## Maximum shift of a host atom and defect formation energy for oxygen interstitials

The table below lists the maximum shift of a host atom and defect formation energy of 10 oxygen interstitials, calculated with PBEsol in VASP 6.6.1.

| crystal | crystal structure | defect | max. shift of a host atom (Å) | defect formation energy (eV) |
|---|---|---|---|---|
| WO3 | P4/mmm | O interstitial, +2% biaxial strain in the (001) plane, cell of 33 atoms | 0.027 | 3.41 |
| Re2C | P6_3/mmc | O interstitial, cell of 25 atoms | 0.125 | 3.06 |
| AlInO3 | R32 | O interstitial, cell of 41 atoms | 0.722 | 1.67 |
| Ba2ZrTiO6 | P4mm | O interstitial, cell of 31 atoms | 0.615 | 1.23 |
| CdSe | wurtzite | O interstitial, cell of 37 atoms | 0.908 | 0.10 |
| Ba3Ti2TaO9 | P4/mmm | O interstitial, cell of 31 atoms | 1.022 | -0.20 |
| NaBi | P4/mmm | O interstitial, cell of 33 atoms | 0.319 | -2.09 |
| Si11C | Cm | O interstitial, cell of 37 atoms | 0.490 | -2.90 |
| YHg | CsCl type | O interstitial, cell of 33 atoms | 0.625 | -3.89 |
| Ti | hcp | O interstitial, cell of 37 atoms | 0.042 | -5.95 |

For defect formation energy, the extremes are the O interstitial in WO3 with 3.41 eV and the O interstitial in Ti with -5.95 eV. Sorting the entries by defect formation energy gives no recognizable pattern in the maximum shift of a host atom. Split by whether they contain oxygen, the crystals give mean values of defect formation energy of 1.53 eV for the 4 that do and -1.95 eV for those that do not.